This table holds calculated lattice parameter a and Young's modulus for 15 crystals of the Cu3Au type. The calculations used PET-OMAD-S as implemented in UPET.

```
crystal	a (Å)	Young's modulus (GPa)
Pt3Ge	3.91	171.1
ZrAl3	4.07	145.0
Ti3Al	4.01	117.6
Ag3Au	4.05	112.1
LaBi3	4.96	28.0
LiIn3	4.47	38.0
SrCa3	5.57	20.4
ZrIr3	3.93	378.4
ZnAg3	3.99	100.5
CuIr3	3.79	312.3
LiPt3	3.82	262.1
CuMo3	3.85	163.8
RhRu3	3.77	513.0
LaSn3	4.74	45.3
BaBi3	5.06	53.4
```

SrCa3 sits at the bottom in Young's modulus with 20.4 GPa. RhRu3 sits at the top with 513.0 GPa. A larger lattice parameter a mostly goes with a lower Young's modulus in this table. ZrAl3 has a larger lattice parameter a than ZnAg3 (4.07 Å against 3.99 Å). Its Young's modulus is nevertheless higher: 145.0 GPa against 100.5 GPa. For ZrIr3 and ZnAg3 the lattice parameter a agrees closely (3.93 Å, 3.99 Å), while the Young's modulus differs clearly (378.4 GPa, 100.5 GPa).